Computed volume per atom and net spin moment per atom for a set of crystals of three elements

The table lists the volume per atom and net spin moment per atom of 12 crystals of three elements. All values were calculated with LDA in CP2K.

```
crystal,volume per atom (Å³),net moment per atom (μB)
AlFeO3 (R3c),9.01,0.997
ZnNiO2 (R-3m),8.98,0.498
GaCuO2 (P-6m2),11.07,0.092
ZnCuO2 (P-4m2),11.24,0.244
KCoF3 (cubic perovskite),12.40,0.600
NaVSe2 (R-3m),19.65,0.500
CrBrO (Pmmn),16.45,1.000
InMoO4 (Cmmm),11.84,0.164
MgVS2 (C2/m),15.76,0.000
CuSnO3 (R-3),10.92,0.200
NiP2O6 (P-31m),8.16,0.222
CdNiO2 (R-3m),10.47,0.489
```

Across the table, the net spin moment per atom is largest for CrBrO and smallest for MgVS2. The two values are 1.000 μB and 0.000 μB. No systematic trend links the volume per atom to the net spin moment per atom in this set.